### Calculated density of states near the Fermi level and formation energy of crystals that contain tin

The table lists the density of states near the Fermi level and formation energy of 10 crystals that contain tin, which I calculated with PBE+D3(BJ) in GPAW.

| crystal | structure | DOS within 0.2 eV of the Fermi level (states/eV per atom) | formation energy (eV/atom) |
|---|---|---|---|
| HfNbSnS6 | P3m1 | 0.275 | -1.101 |
| WSnSe2S2 | Cm | 0.286 | -0.317 |
| ZrSnSe2S2 | Pm | 0.166 | -0.930 |
| VSnSeS3 | Cm | 0.491 | -0.596 |
| ZrSnTeSe3 | P3m1 | 0.148 | -0.748 |
| TiSnP2I2 | Pm | 0.349 | -0.402 |
| NbSnS4 | P3m1 | 0.379 | -0.801 |
| TaSnS4 | P-6m2 | 0.470 | -0.687 |
| ZrTaSnS6 | Cm | 0.247 | -1.095 |
| Sn3TeSe5 | P3m1 | 0.183 | -0.318 |

Across these crystals, the formation energy shows no clear dependence on the density of states near the Fermi level. VSnSeS3 has the highest density of states near the Fermi level in the table (0.491 states/eV per atom), and ZrSnTeSe3 has the lowest density of states near the Fermi level (0.148 states/eV per atom).